**Crystals that contain tin: minimum optical phonon frequency and density**

We start with a table of 8 crystals that contain tin. Its columns show the minimum optical phonon frequency and density, each calculated with MACE at the MACE-MPA-0+D3(BJ) level.

| crystal | min. optical phonon at Γ (cm⁻¹) | density (g/cm³) |
|---|---|---|
| SnSeS (P3m1) | 144 | 5.300 |
| Si7SnC8 (Cm) | 128 | 3.897 |
| MgZnSn2O6 (R3) | 123 | 6.084 |
| GeSn3O8 (Cmmm) | 107 | 6.630 |
| KScSn2O6 (Amm2) | 51 | 5.111 |
| SrSn2PbO6 (Pmm2) | 50 | 7.558 |
| TiSnS4 (P-3m1) | 37 | 4.016 |
| KYSn2O6 (Amm2) | −59 | 5.714 |

Of the crystals in the table, SrSn2PbO6 has the highest density, at 7.558 g/cm³, and Si7SnC8 has the lowest, at 3.897 g/cm³. There is no clear link between the density and the minimum optical phonon frequency among these crystals. Among the crystals in the table, 5 contain oxygen. Their mean density is 6.219 g/cm³, whereas the mean for the others is 4.404 g/cm³. Look out for any negative numbers in this table. By convention, a negative phonon frequency represents an imaginary one, and that means the structure is not stable as it stands.